# Crystals that contain arsenic: mean nearest-neighbour distance, formation energy and density

We calculated the mean nearest-neighbour distance, formation energy and density of 17 crystals that contain arsenic. The method was PET-OMAD-S, and the program was UPET. The mean atomic mass in the table comes from the formula alone. No calculation was needed for it.

| crystal | mean nearest-neighbour distance (Å) | formation energy (eV/atom) | density (g/cm³) | mean atomic mass (u) |
|---|---|---|---|---|
| Al3SbAsP (Imm2) | 2.464 | −0.335 | 3.6 | 51.4 |
| Al2Ga6Sb2AsP5 (Pm) | 2.395 | −0.308 | 4.4 | 59.1 |
| Zn2AsBr (R3m) | 2.428 | −0.344 | 4.8 | 71.4 |
| Al2Ga3AsN4 (R3m) | 1.978 | −0.674 | 5.0 | 39.4 |
| Al4In4Sb7As (Fmm2) | 2.656 | −0.109 | 5.0 | 93.4 |
| AlGa7As8 (P3m1) | 2.451 | −0.322 | 5.1 | 69.7 |
| Ga7Sb3AsP3 (R3) | 2.426 | −0.241 | 5.1 | 72.9 |
| GaIn7As4P4 (Pmm2) | 2.521 | −0.210 | 5.2 | 81.1 |
| In2AsP (Pmn2_1) | 2.567 | −0.198 | 5.2 | 83.9 |
| Al2Ga2In4Sb3As5 (Pm) | 2.562 | −0.165 | 5.2 | 87.0 |
| AlGaIn4As6 (C222) | 2.554 | −0.241 | 5.3 | 83.8 |
| Cd4Ge4As7P (R3m) | 2.439 | 0.037 | 5.3 | 81.0 |
| Cd2SiSnAs4 (Ama2) | 2.448 | −0.061 | 5.4 | 83.9 |
| Ga4Sb3As (I-42m) | 2.540 | −0.163 | 5.5 | 89.9 |
| Cd3AsP (P-6m2) | 2.575 | 0.029 | 5.9 | 88.6 |
| TaNb2VAs2P2 (Pmm2) | 2.490 | −0.842 | 8.3 | 78.7 |
| Ta2As3 (Pnma) | 2.599 | −0.380 | 11.1 | 117.3 |

In this table, mean nearest-neighbour distance and mean atomic mass mostly rise together. A few crystals may depart from this. Compare Al3SbAsP with Ga7Sb3AsP3. The mean nearest-neighbour distance is 2.464 Å for Al3SbAsP and 2.426 Å for Ga7Sb3AsP3. The mean atomic mass, however, is 51.4 u for Al3SbAsP and 72.9 u for Ga7Sb3AsP3, so that of Al3SbAsP is lower. Al3SbAsP and Cd2SiSnAs4 have nearly the same mean nearest-neighbour distance, at 2.464 Å and 2.448 Å. Their mean atomic masses differ clearly, at 51.4 u and 83.9 u. Of all crystals listed, Al4In4Sb7As has the largest mean nearest-neighbour distance (2.656 Å). Al2Ga3AsN4 has the smallest mean nearest-neighbour distance (1.978 Å).